Here are 15 point defects in crystals that contain hafnium. For each I give the defect formation energy, density of states near the Fermi level, maximum shift of a host atom and outward shift of the neighbours as I calculated them at the PBE level with VASP 6.6.1.

| crystal | crystal structure | defect | defect formation energy (eV) | DOS within 0.4 eV of the Fermi level (states/eV per atom) | max. shift of a host atom (Å) | mean outward shift of neighbours (Å) |
|---|---|---|---|---|---|---|
| ZrHfAl4C5 | R3m | Hf-on-Al antisite (site 2 of 4), cell of 33 atoms | -0.48 | 0.11 | 0.14 | 0.09 |
| Hf5N5O2 | C2/m | O vacancy, cell of 35 atoms | 6.04 | 0.14 | 0.10 | -0.01 |
| ZrHf2CN2 | P-3m1 | Zr vacancy, cell of 23 atoms | 2.92 | 0.18 | 0.09 | 0.09 |
| ZrHf7C8 | P4/mmm | C vacancy (site 3 of 4), cell of 31 atoms | 1.45 | 0.19 | 0.08 | 0.07 |
| Hf2CN | R-3m | C-on-N antisite, cell of 28 atoms | 1.49 | 0.22 | 0.02 | -0.01 |
| ZrHfCN | R3m | Zr-on-Hf antisite, cell of 28 atoms | 0.13 | 0.25 | 0.03 | 0.02 |
| Zr5HfN6 | P-6m2 | Zr vacancy (site 1 of 3), cell of 35 atoms | 3.92 | 0.27 | 0.14 | 0.13 |
| Hf3TiC4 | Cmmm | Hf vacancy (site 1 of 2), cell of 31 atoms | 9.20 | 0.28 | 0.09 | 0.07 |
| Hf2CS | R-3m | S vacancy, cell of 27 atoms | 3.25 | 0.31 | 0.03 | -0.03 |
| ZrHfN2 | I4_1/amd | Zr-on-Hf antisite, cell of 32 atoms | -0.03 | 0.32 | 0.04 | 0.04 |
| Hf2TiN3 | P-3m1 | N vacancy (site 1 of 4), cell of 47 atoms | 2.56 | 0.35 | 0.10 | 0.10 |
| Zr2HfTiN4 | P4/mmm | Hf-on-Ti antisite, cell of 32 atoms | -0.33 | 0.35 | 0.03 | 0.00 |
| Hf3TaSi8 | C222 | Si vacancy (next to 4 Hf, 9 Si and 1 Ta), cell of 23 atoms | 2.18 | 0.37 | 0.09 | -0.02 |
| Hf2CuSb3 | P-4m2 | Sb vacancy (5-fold site), cell of 23 atoms | 2.64 | 0.60 | 0.16 | 0.08 |
| Zr2HfTiN2 | Amm2 | Ti vacancy, cell of 23 atoms | 3.37 | 0.60 | 0.17 | 0.08 |

As far as I can see, outward shift of the neighbours and maximum shift of a host atom tend to rise together here. An exception I noticed is the C vacancy in ZrHf7C8: its outward shift of the neighbours of 0.07 Å is above the -0.01 Å of the O vacancy in Hf5N5O2, but its maximum shift of a host atom, 0.08 Å, is smaller than the 0.10 Å I get for the O vacancy in Hf5N5O2. Of all the crystals here, the Zr vacancy in Zr5HfN6 has the largest outward shift of the neighbours, 0.13 Å, and the S vacancy in Hf2CS the smallest outward shift of the neighbours, -0.03 Å. I treated the defects as neutral and took the pure elements as the source and sink of exchanged atoms.